**Results for crystals of four elements, density and mean nearest-neighbour distance**

For 13 crystals of four elements I computed the density and mean nearest-neighbour distance with CHGNet 0.3.0+D3(BJ) in the chgnet package, and the results are collected in the table below. The mean atomic mass in the table is not a calculated result but follows directly from the formula.

```
crystal,density (g/cm³),mean atomic mass (u),mean nearest-neighbour distance (Å)
ZrHf2TiO8 (I-4),7.879,52.01,1.98
ZrTiPb2O6 (P4mm),7.781,64.95,2.05
Sr2NiWO6 (I4/m),6.814,51.38,2.08
Sc3Ga3WO12 (R3),5.776,37.89,1.95
Ga2In6Se5S3 (P3m1),5.198,82.46,2.57
AlIn3AsP3 (Cm),4.595,67.41,2.43
Cs2InBiBr6 (Fm-3m),4.311,106.90,3.14
Ca2ScPO6 (I4/m),3.953,25.21,1.91
MgZnSeS (R3m),3.688,50.18,2.39
TiGeN2O (Cc),3.641,32.90,1.81
Rb2InAgCl6 (Fm-3m),3.579,60.63,2.77
Al4SbAsP2 (Pmm2),3.404,45.82,2.40
Cs2NaLaCl6 (Fm-3m),3.213,64.04,2.97
```

As a rough rule in this table, the mean atomic mass is higher for crystals whose mean nearest-neighbour distance is larger, although not every pair follows it. This does not hold for Al4SbAsP2 and ZrHf2TiO8: the mean nearest-neighbour distance of Al4SbAsP2 is larger (2.40 Å compared with 1.98 Å), but its mean atomic mass is lower, 45.82 u against 52.01 u.